Here are 17 crystals that contain aluminium together with their densities of states near the Fermi level. These values are calculated, not measured: the method is PBEsol+SOC, and the program is VASP 6.6.1. The structures used here were relaxed beforehand with PBEsol. The mean atomic mass needs no calculation of the electronic structure. The formula is enough to give it.

```
crystal	DOS within 0.2 eV of the Fermi level (states/eV per atom)	mean atomic mass (u)
MnAl (P4/mmm)	0.54	41
AlTe (rock salt)	0.43	77
TiAlCu6 (Pmm2)	0.47	57
TiAlAg6 (Pmm2)	0.49	90
TiAlRu6 (Pmm2)	0.96	85
AlPt (P4/mmm)	0.34	111
AlNi3 (Cu3Au type)	0.92	51
MnAlGe (P4/nmm)	0.56	52
Al2GaNi2 (P3m1)	0.27	48
ZrHfAlN3 (I4mm)	0.19	56
AlOs3 (Fm-3m)	0.97	149
AlFe3 (Fm-3m)	0.88	49
AlGaNi2Cu2Ru2 (P4mm)	1.00	68
AlMo3 (Fm-3m)	0.81	79
Al3Fe5 (Cmmm)	0.97	45
AlFe6Ge2 (P-62m)	0.88	56
AlGaCo2Cu2Ru2 (P4mm)	1.15	68
```

The density of states near the Fermi level ranges from 0.19 states/eV per atom for ZrHfAlN3 up to 1.15 states/eV per atom for AlGaCo2Cu2Ru2. Comparing mean atomic mass with density of states near the Fermi level, we find no clear relation between the two in this table.